**Table of elastic constant C33 and maximum zone-centre phonon frequency without LO shift for crystals of space group I-4m2 that contain oxygen**

Below are 8 crystals of space group I-4m2 that contain oxygen with their elastic constant C33 and maximum zone-centre phonon frequency without LO shift. I computed every value in MACE at the MACE-MPA-0 level.

```
crystal    C33 (GPa)  max. phonon at Γ, no LO shift (cm⁻¹)
Mg2Cu3O5         111                                   507
CrMoPb2O8        138                                   874
ZrTi2NbO8        325                                   875
YTi2TaO8         379                                   876
Sr2CrMoO8        133                                   883
ScTaSi2O8        457                                   998
LaTaSi2O8        414                                  1001
YTaSi2O8         438                                  1014
```

I find the highest maximum zone-centre phonon frequency without LO shift for YTaSi2O8 (1014 cm⁻¹) and the lowest maximum zone-centre phonon frequency without LO shift for Mg2Cu3O5 (507 cm⁻¹). On the whole, a higher elastic constant C33 goes with a higher maximum zone-centre phonon frequency without LO shift in this table. Compare ZrTi2NbO8 with Sr2CrMoO8. With 325 GPa against 133 GPa, ZrTi2NbO8 has a higher elastic constant C33, yet its maximum zone-centre phonon frequency without LO shift of 875 cm⁻¹ is lower than the 883 cm⁻¹ of Sr2CrMoO8. Along ScTaSi2O8 998 cm⁻¹, YTaSi2O8 1014 cm⁻¹, LaTaSi2O8 1001 cm⁻¹, where one element moves down its group, the maximum zone-centre phonon frequency without LO shift does not change in one direction. Averaged over the 3 crystals that contain silicon, the maximum zone-centre phonon frequency without LO shift is 1004 cm⁻¹. For the rest it is 803 cm⁻¹.